Net spin moments per atom of crystals that contain cobalt

Here we look at 16 crystals that contain cobalt. The table shows their net spin moments per atom. We calculated these values with LDA, using VASP 6.6.1. Keep in mind how the structures were prepared. They were relaxed earlier with PBEsol. Note the mean atomic mass in the table. It depends only on the formula and is not a calculation result.

```
crystal             mean atomic mass (u)  net moment per atom (μB)
Li4Fe3CoO8 (R-3m)                   23.9                     0.187
MgCoO2 (P4/mmm)                     28.8                     0.377
Ti2CoNiO6 (R3)                      30.9                     0.500
Co5B2 (C2/c)                        45.2                     0.658
CoCuRh4O8 (F-43m)                   47.3                     0.256
Li4Fe3CoSe8 (R-3m)                  55.4                     0.190
Mn3Fe4Co (C2/m)                     55.9                     1.634
Fe2CoNi2 (I4mm)                     57.6                     1.596
CoCu (WC type)                      61.2                     0.747
Fe4Co3Pd (Im-3m)                    63.3                     2.040
Fe2CoRh (Cmmm)                      68.4                     2.057
Co4GeSn (P-6m2)                     71.2                     0.000
Co2Pd (I4/mcm)                      74.8                     1.302
Co3Ni3Pd4 (Cm)                      77.9                     0.871
Co2Ir (CdI2 type)                  103.4                     0.000
CaCo2Pb9 (P6/mmm)                  168.6                     0.000
```

Take the 6 crystals that contain iron. Their net spin moment per atom averages 1.284 μB. The other crystals average 0.471 μB. We looked for a connection between the net spin moment per atom and the mean atomic mass. In this table, none is clearly visible.